## Calculated band gaps, crystals that contain tungsten

I computed band gaps for 8 crystals that contain tungsten with LDA, using PySCF. The results are in the table. The structures were relaxed beforehand with PBE+D3(BJ). Unlike the other columns, the mean atomic mass needs no calculation. The formula gives it.

| crystal | mean atomic mass (u) | band gap (eV) |
|---|---|---|
| TaPtW2Se8 (P-6m2) | 114.6 | 0.000 |
| W2Mo2Se3S5 (Pm) | 79.7 | 0.727 |
| TaWS4 (P-3m1) | 82.2 | 0.000 |
| NbWS4 (P-3m1) | 67.5 | 0.000 |
| NbWSe3S (P3m1) | 91.0 | 0.000 |
| W2Mo2TeSe7 (Pm) | 103.3 | 0.658 |
| WMoSe4 (P-3m1) | 99.3 | 0.666 |
| W2SeS3 (Pmn2_1) | 90.5 | 0.647 |

The 3 crystals that contain molybdenum have a mean band gap of 0.684 eV. The others average 0.129 eV. Sorting by band gap gives no clear order in the mean atomic mass.

With LDA, calculated band gaps usually come out smaller than measured.